We report here the mean nearest-neighbour distance and surface energy of 7 films that contain platinum. Each value comes from a MACE-MPA-0 calculation run in MACE.

```
crystal          crystal structure    film  mean nearest-neighbour distance (Å)  surface energy (J/m²)
PdPtBiSb(11-20)               P3m1   4.3 Å                               2.6587                    0.5
AlPt(110)                   P4/mmm  13.5 Å                               2.6333                    0.8
Pd3Pt2(001)                   Immm  20.9 Å                               2.7635                    1.8
FeNi2Pt2(10-11)               R-3m   6.9 Å                               2.4891                    2.1
PtSiS(001)                   P2_13  11.7 Å                               2.2592                    0.9
LiPt(11-20)                WC type   6.9 Å                               2.6237                    1.5
PtSi(110)                     Pnma   7.6 Å                               2.3991                    1.4
```

Among these crystals, FeNi2Pt2(10-11) has the highest surface energy (2.1 J/m²), while PdPtBiSb(11-20) has the lowest (0.5 J/m²). In this table, the mean nearest-neighbour distance and the surface energy show no clear relation to each other. The mean nearest-neighbour distance is almost equal for AlPt(110) (2.6333 Å) and LiPt(11-20) (2.6237 Å), whereas the surface energy is 0.8 J/m² for the former and 1.5 J/m² for the latter.